Calculated change in volume per atom and distance to the site's neighbours of point defects in crystals that contain silicon

For 17 point defects in crystals that contain silicon, the change in volume per atom and distance to the site's neighbours are given in the following table. The values were obtained from calculations with SevenNet-0 in SevenNet.

```
crystal     crystal structure                                                             defect  change in volume (%)  mean distance to neighbours (Å)
ZrHfSi2O8               I-4m2                                                            4.17% N                   0.6                            1.716
ScTaSi2O8               I-4m2                                                           16.7% Al                   1.3                            1.746
ZrSiO4                  F-43m                                         Al-doped, cell of 24 atoms                   3.4                            1.761
Si3SnC4                  P3m1                                                              25% N                  -0.5                            1.936
SnSiO4                 C222_1                                         Sb-doped, cell of 24 atoms                  -1.2                            1.949
SiPbO3       cubic perovskite                                          N-doped, cell of 40 atoms                  -0.4                            1.958
Si2GeSnO8                  Pm                                         Ta-doped, cell of 48 atoms                  -0.5                            2.000
SiGe5Sn3C9               P31m                                         Sb-doped, cell of 36 atoms                  -0.3                            2.103
SiC                       R3m                                         As-doped, cell of 40 atoms                   3.9                            2.269
Co2NiSi6                P-3m1                                                           12.5% Fe                   0.2                            2.337
ZrNi2Si2               I4/mmm                                                           5.56% Ga                   0.5                            2.358
BaAlSiH                  P3m1                  16.7% P, +0.5% biaxial strain in the (0001) plane                  -1.1                            2.503
Co3NiSiGe                  Pm                                                           16.7% Pd                   5.0                            2.666
PdPtSi                  I-4m2  Ni-doped, +3% biaxial strain in the (001) plane, cell of 24 atoms                  -0.7                            2.679
TiTa3Si8                 C222                                                           6.25% As                   0.6                            2.748
SiGe3                    P3m1                  25% Bi, −0.75% biaxial strain in the (0001) plane                   5.6                            2.863
Ta2Si                  I4/mcm                                         Nb-doped, cell of 24 atoms                   0.1                            3.036
```

The change in volume per atom does not follow the distance to the site's neighbours in any clear way for the crystals listed here.